Change in volume per atom and substitution energy calculated for point defects in crystals that contain scandium

The table lists the change in volume per atom and substitution energy of 9 point defects in crystals that contain scandium, calculated with SevenNet-l3i5 in SevenNet 0.13.0.

| crystal | crystal structure | defect | change in volume (%) | substitution energy (eV) |
|---|---|---|---|---|
| ScInSi2O7 | C2 | Ga-doped, cell of 33 atoms | 2.20 | 4.796 |
| ScTaN2 | P6_3/mmc | Sb-doped, cell of 32 atoms | 1.97 | 7.202 |
| ScZnGaO4 | R3m | F-doped, cell of 28 atoms | 1.65 | 0.084 |
| ScAlIn2O6 | R3 | Sn-doped, cell of 40 atoms | 1.05 | 5.391 |
| ScInN2 | R-3m | C-doped, cell of 28 atoms | 0.34 | 2.001 |
| YSc2InN4 | P4/mmm | C-doped, cell of 32 atoms | 0.26 | 2.563 |
| Sc4In3N7 | C2/m | O-doped, cell of 28 atoms | 0.25 | −2.646 |
| ScTiN2 | Pmmn | Mg-doped, cell of 32 atoms | 0.20 | 1.719 |
| Sc3InN4 | Fmmm | O-doped, cell of 32 atoms | 0.00 | −2.843 |

In general, the substitution energy is higher where the change in volume per atom is larger. The tendency fails for F-doped ScZnGaO4 and C-doped YSc2InN4. Although F-doped ScZnGaO4 has the larger change in volume per atom, 1.65 % against 0.26 %, its substitution energy of 0.084 eV is lower than the 2.563 eV of C-doped YSc2InN4. Crystals that contain oxygen, 3 in this table, reach a mean change in volume per atom of 1.63 %. The remaining crystals have a mean of 0.50 %. The change in volume per atom ranges from 0.00 % for O-doped Sc3InN4 to 2.20 % for Ga-doped ScInSi2O7. Only neutral defects are considered, and their energies assume exchange of atoms with the pure elements.